The table lists defect formation energy and maximum shift of a host atom for 9 point defects in crystals that contain boron, all computed with PBE in VASP 6.6.1.

| crystal | crystal structure | defect | defect formation energy (eV) | max. shift of a host atom (Å) |
|---|---|---|---|---|
| Al2Ga2BP5 | R3m | Ga vacancy (site 1 of 2), cell of 29 atoms | 3.918 | 0.273 |
| B3PN2 | Cm | B-on-P antisite (site 2 of 2), cell of 36 atoms | -0.065 | 0.238 |
| B8PN7 | Cm | B vacancy (site 3 of 8), cell of 47 atoms | 5.180 | 0.207 |
| GaInBAs3 | P3m1 | Ga-on-In antisite, cell of 24 atoms | -0.625 | 0.198 |
| NiB | Cmcm | H interstitial, cell of 25 atoms | 1.491 | 0.078 |
| TaB2 | P6/mmm | H interstitial, +0.75% biaxial strain in the (0001) plane, cell of 25 atoms | 2.577 | 0.069 |
| TiBeB | P-6m2 | Be vacancy, cell of 23 atoms | 2.478 | 0.051 |
| TiB2 | P6/mmm | H interstitial, cell of 25 atoms | 1.498 | 0.037 |
| BP | wurtzite | B vacancy, cell of 35 atoms | 2.875 | 0.035 |

The B vacancy in B8PN7 tops the table in defect formation energy with 5.180 eV, while the Ga-on-In antisite in GaInBAs3 sits at the bottom with -0.625 eV. There is no clear relation between the maximum shift of a host atom and the defect formation energy in this table.

Energies refer to neutral defects, and the pure elements serve as the reservoir for exchanged atoms.